Every value in the table below is a calculated one: GPAW was used with PBEsol to obtain the minimum direct gap, density and formation energy of 10 crystals that contain arsenic.

| crystal | minimum direct gap (eV) | density (g/cm³) | formation energy (eV/atom) |
|---|---|---|---|
| NaAsTeSe (P3m1) | 0.66 | 3.83 | -0.1905 |
| NaSrAs (P-62m) | 0.88 | 3.87 | -0.8709 |
| Mg2AsI (P3m1) | 1.57 | 3.94 | -0.8240 |
| MgSnAsP (I2_12_12_1) | 0.87 | 3.96 | -0.2842 |
| Sr3As2 (P-3m1) | 0.74 | 4.33 | -1.0962 |
| Al5InSb4As2 (Cm) | 0.54 | 4.43 | -0.1810 |
| Al3In2Sb2As3 (Cm) | 0.61 | 4.74 | -0.2180 |
| Ga3SbAs2 (Cc) | 0.19 | 5.38 | -0.2251 |
| B3SbAs2 (P3m1) | 1.58 | 5.62 | 0.1551 |
| PbAsO3 (Fm-3m) | 1.12 | 8.85 | -1.0820 |

The density ranges from 3.83 g/cm³ for NaAsTeSe up to 8.85 g/cm³ for PbAsO3. If you compare the density with the formation energy crystal by crystal, no clear trend appears. Compare Sr3As2 and PbAsO3. Their formation energy is very similar, -1.0962 eV/atom against -1.0820 eV/atom, while the density is 4.33 g/cm³ for Sr3As2 and 8.85 g/cm³ for PbAsO3.